The table below lists the calculated lattice parameter b, longitudinal speed of sound and mean nearest-neighbour distance of 9 crystals of space group F222, obtained with PET-MAD-S 1.6 in UPET.

<table>
<tr><th>crystal</th><th>b (Å)</th><th>longitudinal speed of sound (km/s)</th><th>mean nearest-neighbour distance (Å)</th></tr>
<tr><td>TaNbGe4</td><td>8.8924</td><td>5.3</td><td>2.638</td></tr>
<tr><td>ZrTiSi2Ge2</td><td>8.7010</td><td>6.1</td><td>2.635</td></tr>
<tr><td>TiNbGe4</td><td>8.6432</td><td>5.7</td><td>2.628</td></tr>
<tr><td>HfTiSi2Ge2</td><td>8.6086</td><td>5.6</td><td>2.626</td></tr>
<tr><td>TiNbSi2Ge2</td><td>8.5046</td><td>6.7</td><td>2.580</td></tr>
<tr><td>TiTaSi2Ge2</td><td>8.4239</td><td>6.0</td><td>2.570</td></tr>
<tr><td>TiMoSi2Ge2</td><td>8.3453</td><td>6.9</td><td>2.556</td></tr>
<tr><td>TiNbSi4</td><td>8.2940</td><td>8.0</td><td>2.539</td></tr>
<tr><td>TiVSi2Ge2</td><td>8.2704</td><td>6.9</td><td>2.538</td></tr>
</table>

The mean nearest-neighbour distance spans from 2.538 Å for TiVSi2Ge2 up to 2.638 Å for TaNbGe4. The two orderings coincide completely: ranked by mean nearest-neighbour distance or by lattice parameter b, the crystals appear in the same sequence. For the series TiVSi2Ge2 2.538 Å, TiNbSi2Ge2 2.580 Å, TiTaSi2Ge2 2.570 Å, where only one element changes down a group, the mean nearest-neighbour distance does not move consistently in either direction.